## Crystals that contain nickel: volume per atom and density

For this report, 14 crystals that contain nickel were studied. Their volume per atom and density, as calculated with PBEsol in Quantum ESPRESSO, are shown in the table. It should be kept in mind that these calculations cannot tell whether every one of these crystals can be made. Some of them exist only on paper.

```
crystal,structure,volume per atom (Å³),density (g/cm³)
NiHg4,Im-3m,21.791,13.123
NiSe,P4_2/mmc,18.113,6.310
Ni3S4,Fd-3m,14.399,5.014
NiRu2Si6,Immm,13.964,5.673
Ti2NiPtSi2,P2_1/m,13.662,8.218
NiPdGe,P-62m,13.228,9.948
HfCoNiSi2,F222,13.085,8.941
Al3NiCuPt,P4mm,12.966,8.501
NiIrRu2,P2/m,12.904,14.575
FeNiIr2,P-6m2,12.481,16.597
Zn2NiCu,P4/mmm,11.827,8.880
Mn2FeNi9,Cmmm,10.741,8.941
Co3NiSi4,R3,10.639,6.786
NiH,rock salt,6.173,8.030
```

Of the crystals in the table, NiHg4 has the largest volume per atom, at 21.791 Å³, and NiH has the smallest volume per atom, at 6.173 Å³. Comparing the density with the volume per atom does not show a clear pattern in this table. The relation used here is that density is mean atomic mass over volume per atom. When these are expressed in u and Å³, the ratio times 1.6605 gives the density in g/cm³.